## Formation energy and Fermi velocity across a set of crystals of three elements

This table collects calculated values for 11 crystals of three elements. The properties shown are formation energy and Fermi velocity, and every value comes from rev-vdW-DF2 calculations in CP2K.

| crystal | structure | formation energy (eV/atom) | mean Fermi velocity (×10⁵ m/s) |
|---|---|---|---|
| Li2ZnIr | F-43m | -0.17 | 5.87 |
| Cu2AgSn | F-43m | 0.19 | 11.22 |
| TaSbF | P3m1 | -0.82 | 5.88 |
| Ti2PtW | P4/mmm | -0.54 | 3.92 |
| TiTaW2 | Cmm2 | 0.00 | 3.64 |
| Li2GaRh | F-43m | -0.41 | 7.66 |
| Li2CdIr | F-43m | -0.02 | 5.26 |
| SiGe2C | R3m | 0.51 | 7.97 |
| Li2InRh | F-43m | -0.29 | 7.39 |
| TiAlC2 | P4/mmm | -0.17 | 4.26 |
| AuBiS2 | P3m1 | -0.03 | 4.98 |

It is natural to ask whether the formation energy and the Fermi velocity are linked. For the crystals in this table, there is no clear sign that they are. We can split the table into two groups. The 3 crystals that contain titanium have an average Fermi velocity of 3.94 ×10⁵ m/s, and the other crystals average 7.03 ×10⁵ m/s.